### Calculated band gaps of crystals that contain sulfur

Below are calculated values of band gaps for 12 crystals that contain sulfur. The calculations used LDA in VASP 6.6.1. The mean atomic mass is given for reference. It follows from the formula alone.

```
crystal	mean atomic mass (u)	band gap (eV)
BeS (CsCl type)	21	0.00
SrCdSiS4 (Ama2)	51	2.65
SrCuS2 (P4/nmm)	54	0.00
Cu2ZnSnS4 (I-4)	55	0.18
Zn4Se3S (Cm)	66	1.37
Zr3S2 (R32)	68	0.00
TiHgS3 (cubic perovskite)	69	0.00
LaAgS2 (R-3m)	78	2.07
EuS (rock salt)	92	0.00
PbS (rock salt)	120	0.04
PbS (Cmcm)	120	0.96
Pb2TeS (Cm)	144	0.51
```

In this set, the mean atomic mass does not follow the band gap in any clear way.

Measured band gaps are usually larger than those from LDA.